**Table of surface energy and density of states near the Fermi level for films with (110) faces**

Listed here are 7 films with (110) faces with their surface energy and density of states near the Fermi level, all calculated with PBEsol using Quantum ESPRESSO 7.5.

\begin{tabular}{lrrrr}
\hline
crystal & crystal structure & film & surface energy (J/m²) & DOS within 0.2 eV of the Fermi level (states/eV per atom) \\
\hline
AlIr(110) & CsCl type & 14.8 Å & 2.00 & 0.3 \\
Cu(110) & fcc & 8.8 Å & 1.92 & 0.3 \\
ScBi(110) & rock salt & 12.6 Å & 1.03 & 0.3 \\
NbC(110) & rock salt & 7.9 Å & 3.45 & 0.5 \\
AlRu2Mo(110) & Heusler & 8.6 Å & 2.44 & 0.7 \\
TiAl(110) & P4/mmm & 8.0 Å & 1.84 & 1.1 \\
Ti2TaAl3(110) & Pmmm & 4.6 Å & 2.00 & 1.4 \\
\hline
\end{tabular}

No clear pattern links the surface energy to the density of states near the Fermi level in these data.